### The mean nearest-neighbour distance and minimum direct gap of crystals that contain hafnium, calculated

Listed below are 9 crystals that contain hafnium with their mean nearest-neighbour distance and minimum direct gap. All values were calculated with PBE, using the unnamed code.

```
crystal             mean nearest-neighbour distance (Å)  minimum direct gap (eV)
HfTiGe2O8 (Immm)                                   1.95                      1.4
Zr2HfTiS8 (P-4m2)                                  2.52                      0.4
BaHf2PbO6 (P4/mmm)                                 2.27                      3.7
HfTiO4 (Cm)                                        1.92                      3.2
ZrHfTi2O8 (Amm2)                                   1.99                      2.4
HfSeS (R3m)                                        2.60                      0.3
Zr2HfGeO8 (Amm2)                                   1.97                      2.5
HfPbSO2 (P4/mmm)                                   2.35                      1.6
Hf3GeO8 (C2)                                       1.87                      4.5
```

The smallest mean nearest-neighbour distance is that of Hf3GeO8, 1.87 Å. The largest is that of HfSeS, 2.60 Å. As a rule, though with exceptions, a crystal with a larger minimum direct gap here has a smaller mean nearest-neighbour distance. Not every pair follows the tendency. BaHf2PbO6 has a larger minimum direct gap than HfTiGe2O8 (3.7 eV and 1.4 eV), but its mean nearest-neighbour distance is larger (2.27 Å and 1.95 Å).